This entry collects transverse speed of sound and Poisson's ratio for 11 crystals of three elements. None of the values is measured: I calculated all of them in MACE with MACE-MPA-0.

| crystal | transverse speed of sound (km/s) | Poisson's ratio |
|---|---|---|
| Ni6As2P (P-6) | 1.7 | 0.43 |
| Co2Cu2Ag (C2/m) | 1.9 | 0.38 |
| TiTaSi2 (P-6m2) | 2.1 | 0.37 |
| GdGaGe (P-6m2) | 2.4 | 0.25 |
| Ir3RuO8 (Immm) | 2.9 | 0.35 |
| Zr3Ta2Si3 (P6_3/mcm) | 3.2 | 0.28 |
| Co6NiRu (Pmm2) | 3.2 | 0.30 |
| Ni4Si3Ge (P2_1) | 3.3 | 0.31 |
| CoNi3B2 (Fmm2) | 3.6 | 0.31 |
| HfTa4C5 (Immm) | 4.0 | 0.24 |
| Ti3NbC4 (Pm-3m) | 6.0 | 0.21 |

Where one crystal has a higher transverse speed of sound than another, its Poisson's ratio is usually lower. The tendency does not hold for Ni4Si3Ge and GdGaGe: with 3.3 km/s the transverse speed of sound of Ni4Si3Ge is higher than the 2.4 km/s of GdGaGe, while the Poisson's ratio of Ni4Si3Ge, 0.31, is higher than that of GdGaGe, 0.25. Of the crystals listed, Ti3NbC4 has the highest transverse speed of sound, 6.0 km/s, and Ni6As2P the lowest, 1.7 km/s.